A comparison of volume per atom and density across crystals of two elements

Using PBEsol in GPAW, I worked out the volume per atom and density for 10 crystals of two elements, and these calculated values make up the table below. It should be said that the mean atomic mass is taken from the formula and is not an output of the calculations.

| crystal | volume per atom (Å³) | mean atomic mass (u) | density (g/cm³) |
|---|---|---|---|
| CO2 (P6_222) | 8.066 | 15 | 3.0 |
| PtO2 (Pnnm) | 10.609 | 76 | 11.8 |
| ZrO2 (P4_2/mnm) | 12.633 | 41 | 5.4 |
| CoGe (C2/m) | 12.893 | 66 | 8.5 |
| MoO3 (Pnna) | 13.679 | 36 | 4.4 |
| HfW2 (cubic Laves) | 17.889 | 182 | 16.9 |
| Nb5As6 (P6_3/mcm) | 18.175 | 83 | 7.6 |
| Si5Ge2 (Cm) | 20.862 | 41 | 3.2 |
| Ag2Te (P2_1/c) | 21.737 | 114 | 8.7 |
| KLi (CsCl type) | 44.236 | 23 | 0.9 |

Of the crystals in the table, KLi has the largest volume per atom (44.236 Å³) and CO2 has the smallest volume per atom (8.066 Å³). Knowing the mean atomic mass of a crystal in this table does not say much about its volume per atom. Taking the 4 crystals that contain oxygen on their own gives a mean volume per atom of 11.247 Å³, while the rest of the table averages 22.632 Å³.